Maximum shift of a host atom and outward shift of the neighbours computed for germanium vacancies in crystals that contain carbon

Calculated values of maximum shift of a host atom and outward shift of the neighbours for 10 germanium vacancies in crystals that contain carbon follow. Method: PBEsol, program: VASP.

```
crystal    crystal structure                                                                  defect  max. shift of a host atom (Å)  mean outward shift of neighbours (Å)
Cr2GeC              P6_3/mmc                                            Ge vacancy, cell of 31 atoms                           0.06                                   0.0
Ti4AlGeC2              P-6m2                                            Ge vacancy, cell of 31 atoms                           0.07                                   0.0
GeC                      R3m                              Ge vacancy (site 4 of 5), cell of 29 atoms                           0.18                                   0.2
Si3Ge3SnC               P3m1                              Ge vacancy (site 2 of 3), cell of 31 atoms                           0.41                                  -0.3
Si4GeC3                   Pm                              Ge vacancy (site 2 of 2), cell of 31 atoms                           0.44                                  -0.3
Si2GeSnC2                 Cm                                            Ge vacancy, cell of 35 atoms                           0.46                                  -0.2
Si3GeSnC3               P3m1  Ge vacancy, −1.5% biaxial strain in the (0001) plane, cell of 31 atoms                           0.46                                  -0.4
Si5Ge6C                 P3m1                              Ge vacancy (site 2 of 6), cell of 35 atoms                           0.50                                  -0.4
Si3Ge2C                 P3m1                              Ge vacancy (site 2 of 2), cell of 23 atoms                           0.50                                  -0.5
Si2GeC                  P3m1                              Ge vacancy (site 1 of 2), cell of 31 atoms                           0.56                                  -0.5
```

Averaged over the 7 crystals that contain silicon, the outward shift of the neighbours is -0.4 Å. The remaining entries average 0.1 Å. Where the maximum shift of a host atom is larger, the outward shift of the neighbours is usually smaller. The Ge vacancy in GeC and the Ge vacancy in Cr2GeC go against this: the Ge vacancy in GeC has the larger maximum shift of a host atom (0.18 Å against 0.06 Å), yet its outward shift of the neighbours is larger, 0.2 Å against 0.0 Å.